## Calculated mean nearest-neighbour distance, degree of spin polarisation near the Fermi level and net spin moment per atom for crystals of space group Cmmm that contain oxygen

Calculated mean nearest-neighbour distance, degree of spin polarisation near the Fermi level and net spin moment per atom for 12 crystals of space group Cmmm that contain oxygen are tabulated here. Method: PBEsol, program: VASP.

| crystal | mean nearest-neighbour distance (Å) | degree of spin polarisation (%) | net moment per atom (μB) |
|---|---|---|---|
| NbFeSe2O2 | 2.159 | 25.32 | 0.619 |
| Fe2GeO | 2.114 | 37.37 | 1.230 |
| BaCr3O4 | 2.061 | 59.11 | 1.343 |
| BaMn3O4 | 2.030 | 46.74 | 1.317 |
| HfMoO4 | 2.029 | 98.30 | 0.333 |
| MoSnO4 | 2.027 | 82.45 | 0.323 |
| SrFe2O3 | 2.018 | 64.91 | 0.944 |
| TiRuO4 | 1.954 | 36.64 | 0.171 |
| MnWO4 | 1.948 | 39.09 | 0.708 |
| MnMoO4 | 1.905 | 38.51 | 0.407 |
| MnCrO4 | 1.876 | 68.04 | 0.154 |
| VFeO4 | 1.870 | 67.21 | 0.258 |

In most cases a larger net spin moment per atom comes with a larger mean nearest-neighbour distance. Not every pair follows this. For BaMn3O4 the net spin moment per atom is 1.317 μB, for NbFeSe2O2 it is 0.619 μB, yet the mean nearest-neighbour distance of BaMn3O4, at 2.030 Å, is smaller than the 2.159 Å of NbFeSe2O2.

Likewise, MnWO4 has a larger net spin moment per atom than HfMoO4 (0.708 μB against 0.333 μB) while its mean nearest-neighbour distance (1.948 Å) is smaller than that of HfMoO4 (2.029 Å). The net spin moment per atom grows steadily down the group: MnCrO4 0.154 μB, MnMoO4 0.407 μB, MnWO4 0.708 μB. Of all entries, BaCr3O4 has the largest net spin moment per atom at 1.343 μB, while MnCrO4 has the smallest at 0.154 μB.